Calculated formation energy and volume per atom of crystals that contain germanium

For 11 crystals that contain germanium, the formation energy and volume per atom were calculated with PBEsol using GPAW 26.7.0, and the results are given below. Unlike the other columns, the mean atomic mass comes directly from the formula, not from the calculations.

```
crystal       structure  formation energy (eV/atom)  volume per atom (Å³)  mean atomic mass (u)
Cs2GeSnCl6           Pm                       -1.45                  33.8                    67
ScGe2BiTe4Se         Cm                       -0.41                  28.8                   110
SiGePb               Cm                        0.26                  26.9                   103
Si4Ge7Pb3            Cm                        0.18                  25.1                    89
HfSiGe2            P3m1                        0.28                  24.1                    88
SiGe9              Imm2                        0.01                  22.6                    68
Si5GeC2           I-42m                        0.27                  14.8                    30
Co2Pt2Si3Ge          Pm                       -0.63                  13.5                    83
Si2GeSnN4           I-4                       -0.28                  12.6                    38
MgGeN2           Pna2_1                       -0.67                  11.9                    31
Ni7Si2Ge2          P3m1                       -0.40                  11.7                    56
```

The largest volume per atom in the table belongs to Cs2GeSnCl6 (33.8 Å³), the smallest to Ni7Si2Ge2 (11.7 Å³). The mean atomic mass generally follows the volume per atom: a larger volume per atom mostly comes with a higher mean atomic mass. Compare Cs2GeSnCl6 and Si4Ge7Pb3: the volume per atom is 33.8 Å³ for Cs2GeSnCl6 and 25.1 Å³ for Si4Ge7Pb3, yet the mean atomic mass of Cs2GeSnCl6, 67 u, is lower than that of Si4Ge7Pb3, 89 u.